# Calculated band gap and interlayer binding energy of sheets that contain gallium

The following table covers 9 sheets that contain gallium. Their band gap and interlayer binding energy are not measured values but results of PBE+D3(BJ) calculations that I carried out with VASP.

| crystal | form | band gap (eV) | binding energy of the two layers (J/m²) |
|---|---|---|---|
| GaCBr | parallel, Br over Br | 0.00 | 0.220 |
| GaTlTeSe | turned 180°, Te over Se | 0.00 | 0.199 |
| ScGaS3 | parallel, S over S | 0.00 | 0.233 |
| GaIn2Se4 | parallel, Se over Se | 0.00 | 0.183 |
| Ga2TeSe | parallel, Se over Te | 0.88 | 0.193 |
| GaInTeSe | turned 180°, Te over a hollow | 0.96 | 0.307 |
| GaInS2 | turned 180°, S over a hollow | 1.42 | 0.285 |
| GaSe | turned 180°, Se over Ga | 1.52 | 0.291 |
| Ga2SeS | turned 180°, S over a hollow | 1.69 | 0.291 |

The table shows a general trend of higher interlayer binding energies in crystals with larger band gaps. The tendency does not hold for Ga2TeSe and ScGaS3. The band gap is 0.88 eV for Ga2TeSe and 0.00 eV for ScGaS3, so it is larger for Ga2TeSe, whereas the interlayer binding energy of Ga2TeSe (0.193 J/m²) is lower than that of ScGaS3 (0.233 J/m²). Of the crystals in the table, GaInTeSe has the highest interlayer binding energy (0.307 J/m²) and GaIn2Se4 the lowest (0.183 J/m²).